The following table gathers 12 crystals that contain nitrogen, together with their density of states near the Fermi level, formation energy and density as calculated at the vdW-DF-C09 level in SIESTA. Keep in mind that the mean atomic mass needs no calculation at all: the formula alone determines it.

| crystal | structure | DOS within 0.2 eV of the Fermi level (states/eV per atom) | mean atomic mass (u) | formation energy (eV/atom) | density (g/cm³) |
|---|---|---|---|---|---|
| HfTi3N4 | Cmmm | 0.407 | 47.3 | -2.230 | 7.863 |
| Mn4N | Pm-3m | 0.976 | 46.8 | -0.359 | 7.678 |
| GaB3SbN3 | Pmm2 | 0.146 | 33.2 | -0.259 | 3.127 |
| HfW3N4 | Cmmm | 0.459 | 98.3 | -0.727 | 15.605 |
| HfMo3N4 | Cmmm | 0.674 | 65.3 | -0.948 | 10.442 |
| ZrTi3N4 | Pm-3m | 0.413 | 36.4 | -2.231 | 5.961 |
| Ga4N | Pm-3m | 0.468 | 58.6 | 0.256 | 5.884 |
| Zr3HfN4 | Cmmm | 0.320 | 63.5 | -2.255 | 8.932 |
| HfVN2 | Pmmn | 0.463 | 64.4 | -1.828 | 10.713 |
| Ni2CN | P4/mmm | 0.784 | 35.9 | 0.599 | 7.184 |
| TiN | rock salt | 0.404 | 30.9 | -2.273 | 5.463 |
| HfTiN2 | Pmmn | 0.304 | 63.6 | -2.172 | 10.067 |

There is a general tendency in the table for the mean atomic mass to increase as the density increases. Contrary to this tendency, Mn4N has a higher density than Ga4N (7.678 g/cm³ against 5.884 g/cm³), while its mean atomic mass is lower (46.8 u against 58.6 u). It may seem surprising that Ga4N is less dense than Mn4N while having heavier atoms. The explanation is the volume per atom, which is 16.531 Å³ for Ga4N and only 10.111 Å³ for Mn4N. Density is mass over volume per atom, and the extra room more than makes up for the heavier atoms. The density ranges from 3.127 g/cm³ for GaB3SbN3 up to 15.605 g/cm³ for HfW3N4. A mean density of 10.604 g/cm³ is found for the 6 crystals that contain hafnium, against 5.883 g/cm³ for all the others.